### Minimum direct gap and volume per atom of crystals of four elements

The minimum direct gap and volume per atom shown below were computed for 14 crystals of four elements using PBEsol in VASP. The column for mean atomic mass is derived from the chemical formula rather than from the calculations.

| crystal | structure | mean atomic mass (u) | minimum direct gap (eV) | volume per atom (Å³) |
|---|---|---|---|---|
| ZnHgSeS | P3m1 | 94.25 | 0.209 | 23.79 |
| AlIn3As2P2 | R3m | 72.90 | 0.305 | 25.44 |
| AlGaIn2N4 | I-4 | 47.80 | 0.951 | 12.99 |
| MgGa2GeN4 | Pmm2 | 36.55 | 0.986 | 11.63 |
| Ba2ZrHfN4 | P4mm | 75.05 | 0.998 | 17.79 |
| YSc2Al2N5 | C2/m | 30.28 | 1.094 | 10.76 |
| KPb2IO6 | Fm-3m | 67.64 | 2.281 | 15.08 |
| KYTiO4 | P4/nmm | 34.27 | 2.355 | 13.20 |
| Y2ScAl2N5 | R3m | 34.68 | 2.443 | 14.06 |
| Li2ZrMoO6 | R3 | 29.70 | 2.717 | 10.66 |
| WSiGe2O8 | P3 | 40.43 | 3.046 | 20.22 |
| BaHfAl2O6 | R32 | 46.58 | 3.202 | 10.79 |
| BaZr2PbO6 | I4mm | 62.30 | 3.316 | 14.62 |
| Mg2HfSiO6 | Cc | 35.12 | 4.790 | 11.13 |

Among these crystals, AlIn3As2P2 has the largest volume per atom, at 25.44 Å³, while Li2ZrMoO6 has the smallest, at 10.66 Å³. On the whole, the volume per atom is larger where the mean atomic mass is higher, although the trend is not strict. Among the departures from this tendency is BaHfAl2O6. Its mean atomic mass of 46.58 u exceeds the 34.27 u of KYTiO4, whereas its volume per atom (10.79 Å³) is smaller than the 13.20 Å³ found for KYTiO4.

Calculations of this kind do not show whether all of these crystals can be made, and some of them exist only on paper.